For 13 crystals that contain nitrogen, the band gaps given below were computed with VASP 6.6.1 at the HSE06 level. The geometries used here were obtained from an earlier relaxation with r2SCAN. The mean atomic mass listed in the table is derived from the composition rather than from the calculations.

| crystal | structure | band gap (eV) | mean atomic mass (u) |
|---|---|---|---|
| ZrHfTiRuN4 | Pm | 0.00 | 59.3 |
| Si4CN3 | Cmmm | 0.00 | 20.8 |
| B7Sb2N5 | I-4m2 | 0.00 | 27.8 |
| TiN | zinc blende | 0.00 | 30.9 |
| ZrHf2N2 | R3m | 0.00 | 95.2 |
| Al3BP2N2 | P-4m2 | 1.13 | 22.7 |
| Ga3In2N5 | R3m | 1.25 | 50.9 |
| YSc4GaN6 | P2/m | 1.35 | 35.2 |
| ScInN2 | Amm2 | 1.87 | 46.9 |
| AlIn2N3 | Immm | 1.98 | 49.8 |
| Zr2N2O | I4/mmm | 2.71 | 45.3 |
| Al2GaN3 | P4/nmm | 3.77 | 27.6 |
| P3N5 | Imm2 | 4.15 | 20.4 |

For the crystals listed, the mean atomic mass shows no evident dependence on the band gap.